On the volume per atom and elastic constant C44 of crystals of three elements

For 8 crystals of three elements I calculated the volume per atom and elastic constant C44 with PBE+D3(BJ), using CP2K, and the following table sets out the results.

| crystal | structure | volume per atom (Å³) | C44 (GPa) |
|---|---|---|---|
| Bi2SeO2 | I4/mmm | 18.907 | 19.6 |
| ZnPb3S4 | R-3m | 23.330 | 32.5 |
| GaAlP2 | R3m | 20.305 | 44.8 |
| ZnSiN2 | P3m1 | 10.526 | 69.2 |
| Na2InSn | P6_3/mmc | 28.486 | 9.0 |
| BaSnO3 | cubic perovskite | 14.741 | 95.4 |
| Sr3BiN | Pm-3m | 28.514 | 38.7 |
| ZnSnO3 | R32 | 11.847 | 49.2 |

As a rough rule, the larger the volume per atom, the lower the elastic constant C44, with some exceptions. I would point to Sr3BiN and Bi2SeO2 as a case that goes against this. Although Sr3BiN has the larger volume per atom (28.514 Å³, compared with 18.907 Å³), its elastic constant C44 (38.7 GPa) is higher than that of Bi2SeO2 (19.6 GPa). Of the crystals in the table, BaSnO3 has the highest elastic constant C44 (95.4 GPa) and Na2InSn the lowest (9.0 GPa).